Below are band gap, minimum optical phonon frequency and formation energy for 7 crystals of space group P3m1, as obtained from calculations with PBE+D3(BJ) in GPAW. The mean atomic mass follows directly from the composition and is not a calculation result.

| crystal | mean atomic mass (u) | band gap (eV) | min. optical phonon at Γ (cm⁻¹) | formation energy (eV/atom) |
|---|---|---|---|---|
| TiSnSe4 | 80.4 | 0.00 | 22 | -0.700 |
| ZnHgSe2 | 106.0 | 0.00 | 26 | -0.389 |
| ZrHfSeS3 | 74.1 | 0.40 | 28 | -1.605 |
| In2SbP | 95.6 | 0.00 | 33 | -0.067 |
| Mo2SeS3 | 61.2 | 0.68 | 35 | -0.929 |
| RhAsI | 101.6 | 0.00 | 98 | -0.281 |
| Pt4SeS7 | 90.3 | 0.00 | 116 | -0.448 |

Sorting the entries by minimum optical phonon frequency does not produce any clear trend in formation energy. Known tendency of PBE+D3(BJ): band gaps below the measured ones.